Band gaps of crystals of two elements

For 7 crystals of two elements, the band gaps were calculated at the rev-vdW-DF2 level using VASP. The results are collected in the following table. All structures had been relaxed with r2SCAN before these calculations were made. Note on the columns: the mean atomic mass is obtained from the formula, not from the calculations.

```json
[
  {"crystal": "Ag3W", "structure": "Cu3Au type", "band gap (eV)": 0.000, "mean atomic mass (u)": 126.9},
  {"crystal": "Ag3Sn", "structure": "Pmmn", "band gap (eV)": 0.000, "mean atomic mass (u)": 110.6},
  {"crystal": "Ge3Sn5", "structure": "Cm", "band gap (eV)": 0.000, "mean atomic mass (u)": 101.4},
  {"crystal": "RhP2", "structure": "P2_1/c", "band gap (eV)": 0.404, "mean atomic mass (u)": 55.0},
  {"crystal": "ZnS", "structure": "NiAs type", "band gap (eV)": 0.280, "mean atomic mass (u)": 48.7},
  {"crystal": "Sc2O3", "structure": "C2/m", "band gap (eV)": 3.820, "mean atomic mass (u)": 27.6},
  {"crystal": "SiO2", "structure": "P4_2/mnm", "band gap (eV)": 5.631, "mean atomic mass (u)": 20.0}
]
```

Crystals with a higher mean atomic mass tend to have a smaller band gap. An exception: RhP2 has a higher mean atomic mass than ZnS (55.0 u and 48.7 u), but the band gap of RhP2, 0.404 eV, is larger than that of ZnS, 0.280 eV.